# Maximum atomic spin moments of crystals that contain aluminium

This table covers 10 crystals that contain aluminium. It gives their maximum atomic spin moments, calculated with revTPSS. The program was VASP 6.6.1. Structures: relaxed first with PBEsol, a separate method. Mean atomic mass comes from the chemical formula alone, not from the calculations.

| crystal | mean atomic mass (u) | max. spin moment of an atom (μB) |
|---|---|---|
| Al3Co (R-3m) | 35.0 | 0.67 |
| Al2CoNi (P4/mmm) | 42.9 | 0.69 |
| Al4Co3Ni (Im-3m) | 42.9 | 0.37 |
| Nd2AlGaO6 (R-3) | 48.1 | 2.79 |
| AlCoNi6 (P4/mmm) | 54.8 | 1.83 |
| Al6WMo (C2/m) | 55.2 | 0.43 |
| AlNi6Pd (P4/mmm) | 60.7 | 0.50 |
| Al5CoCuIrRu2 (Pm) | 65.2 | 0.37 |
| MnAl4FeMo6 (I4mm) | 66.2 | 1.25 |
| AlNi6Au (P4/mmm) | 72.0 | 0.42 |

AlCoNi6 and Al6WMo have nearly the same mean atomic mass: 54.8 u and 55.2 u. Their maximum atomic spin moment differs clearly: 1.83 μB and 0.43 μB. There is no clear link between the mean atomic mass and the maximum atomic spin moment in these data.